# The surface energy and mean nearest-neighbour distance of films that contain molybdenum from calculation

For each of 13 films that contain molybdenum, the table gives the surface energy and mean nearest-neighbour distance as calculated with MACE-MPA-0 in MACE 0.3.16.

```
crystal	crystal structure	film	surface energy (J/m²)	mean nearest-neighbour distance (Å)
W2Mo(010)	Cmmm	4.8 Å	3.732	2.664
WMo2(100)	Fmmm	7.8 Å	3.476	2.674
WMo(001)	P2_1/m	5.2 Å	3.126	2.576
VMo4(010)	Fmmm	8.9 Å	2.808	2.634
HfMoC(11-20)	P3m1	7.8 Å	2.495	2.111
WMoSi4(110)	C2/m	6.0 Å	2.230	2.539
TiMoC(100)	I-4m2	8.5 Å	2.229	2.052
TiMoN(100)	Imma	6.2 Å	2.167	2.015
TaMoN2(100)	Imm2	5.8 Å	2.084	2.063
W2MoSi6(100)	C2/m	3.9 Å	2.084	2.491
MoN(11-20)	WC type	12.8 Å	2.044	2.119
Ti3MoN2(010)	Imm2	6.2 Å	1.940	2.008
MoP(10-10)	NiAs type	5.5 Å	1.633	2.432
```

The mean nearest-neighbour distance is largest for WMo2(100) (2.674 Å) and smallest for Ti3MoN2(010) (2.008 Å). Crystals with a larger mean nearest-neighbour distance mostly have a higher surface energy as well. Against this trend, MoP(10-10) has a surface energy of 1.633 J/m², which is lower than the 2.167 J/m² of TiMoN(100), although its mean nearest-neighbour distance of 2.432 Å is larger than the 2.015 Å of TiMoN(100).